# Electron affinity and effective hole mass of sheets that contain sulfur

Below are electron affinity and effective hole mass for 12 sheets that contain sulfur. The values come from PBEsol calculations run in Quantum ESPRESSO.

| crystal | electron affinity (eV) | hole mass (mₑ) |
|---|---|---|
| CrSBr | 5.28 | 0.4 |
| Hf4SeS7 | 5.19 | 0.2 |
| Sn4TeSeS2 | 3.35 | 0.2 |
| GaInSeS | 4.54 | 0.3 |
| ZrHf2S6 | 5.25 | 0.2 |
| ZrTiSn2S8 | 5.77 | 0.6 |
| GaSBr | 4.85 | 0.4 |
| GeSnBi4S8 | 5.30 | 0.7 |
| HgBiSe2S | 4.53 | 1.9 |
| HgPSe2S | 4.40 | 0.4 |
| BiSBr | 5.06 | 0.8 |
| Pb3SO6 | 3.31 | 1.2 |

ZrTiSn2S8 has the largest electron affinity in the table, 5.77 eV. Pb3SO6 has the smallest, 3.31 eV. Sorting by effective hole mass does not bring out any clear order in electron affinity.